The table below lists the ionisation energy, minimum direct gap and electron affinity of 6 sheets that contain lead, calculated with HSE06 in VASP 6.6.1. The crystal structures had been relaxed beforehand with rev-vdW-DF2, a different method from the one used here.

| crystal | form | ionisation energy (eV) | minimum direct gap (eV) | electron affinity (eV) |
|---|---|---|---|---|
| PbSnS2 | 2 layers | 4.2 | 1.9 | 2.5 |
| Pb2TeSe | single layer | 4.6 | 1.4 | 3.3 |
| PbSb2Te4 | single layer | 5.4 | 1.3 | 4.2 |
| PbBi2Te4 | parallel, Te over Bi | 5.4 | 1.1 | 4.3 |
| GePbPBr | 2 layers | 5.5 | 1.5 | 4.5 |
| PbBi2Se4 | 2 layers | 5.9 | 0.9 | 5.0 |

Of all entries, PbSnS2 has the largest minimum direct gap, at 1.9 eV, while PbBi2Se4 has the smallest minimum direct gap, at 0.9 eV. Electron affinity and minimum direct gap run roughly against each other: the crystals with a larger electron affinity mostly have a smaller minimum direct gap. Exceptions exist, such as GePbPBr compared with PbSb2Te4. The electron affinity of GePbPBr (4.5 eV) is larger than that of PbSb2Te4 (4.2 eV), but its minimum direct gap (1.5 eV) is larger than 1.3 eV.